## Calculated density and volume per atom for crystals of two elements

For 13 crystals of two elements, the density and volume per atom were calculated with PBEsol, using SIESTA, and are collected in the following table. The mean atomic mass in the table was not calculated but follows from the formula of each crystal.

| crystal | mean atomic mass (u) | density (g/cm³) | volume per atom (Å³) |
|---|---|---|---|
| Cu2W (P6/mmm) | 104 | 13.6 | 12.68 |
| Ta2Ru (I4/mmm) | 154 | 15.8 | 16.25 |
| V2O5 (Pbam) | 26 | 3.2 | 13.54 |
| Ag2S (Pn-3m) | 83 | 5.5 | 25.09 |
| NiPd (CsCl type) | 83 | 10.9 | 12.63 |
| Cu3Sn (Pmmn) | 77 | 9.2 | 14.03 |
| CoSi (CsCl type) | 44 | 6.9 | 10.51 |
| ZrNi2 (cubic Laves) | 70 | 8.6 | 13.36 |
| PtMo (WC type) | 146 | 16.1 | 15.02 |
| Ag3Sn (Pmmn) | 111 | 9.9 | 18.50 |
| MgRh (CsCl type) | 64 | 7.1 | 14.86 |
| AuCl (rock salt) | 116 | 9.5 | 20.30 |
| PbO2 (rutile) | 80 | 9.0 | 14.77 |

Where the mean atomic mass is higher, the density is mostly higher too. An exception is seen with Ag2S and ZrNi2: Ag2S has the higher mean atomic mass (83 u against 70 u), yet its density (5.5 g/cm³) is lower than that of ZrNi2 (8.6 g/cm³). That Ag2S is less dense than ZrNi2, despite its heavier atoms, follows from the room they take up: 25.09 Å³ per atom, compared with 13.36 Å³. Density equals mean atomic mass divided by volume per atom, and the difference in volume is the larger effect here.